# A comparison of substitution energy and density of states near the Fermi level across niobium-doped crystals

The following table gives calculated values of substitution energy and density of states near the Fermi level for 6 niobium-doped crystals. All values were obtained with r2SCAN+D3(BJ) in the unnamed code.

```
crystal,crystal structure,defect,substitution energy (eV),DOS within 0.4 eV of the Fermi level (states/eV per atom)
HfTe2,CdI2 type,"Nb-doped, cell of 27 atoms",1.83,0.30
TaSe2,P-6m2,"Nb-doped, cell of 36 atoms",-0.18,0.64
TiSe2,R-3m,"Nb-doped, cell of 36 atoms",1.11,0.34
Hf3Te2S4,P3m1,"Nb-doped, cell of 36 atoms",2.61,0.27
TaS2,R-3m,"Nb-doped, cell of 24 atoms",0.00,0.45
TaAl4Ir5,P4/mmm,"Nb-doped, cell of 40 atoms",0.04,0.19
```

The substitution energy is highest for Nb-doped Hf3Te2S4, at 2.61 eV, and lowest for Nb-doped TaSe2, at −0.18 eV. Crystals with a higher substitution energy tend, on the whole, to have a lower density of states near the Fermi level.

One departure concerns Nb-doped HfTe2 and Nb-doped TaAl4Ir5. With a substitution energy of 1.83 eV, Nb-doped HfTe2 exceeds Nb-doped TaAl4Ir5 (0.04 eV), while its density of states near the Fermi level, at 0.30 states/eV per atom, is higher than that of Nb-doped TaAl4Ir5, at 0.19 states/eV per atom. The 3 crystals that contain tantalum have a mean substitution energy of −0.05 eV, compared with 1.85 eV for the remainder.

Defect energies are reported for neutral defects, with atoms exchanged against the pure elements.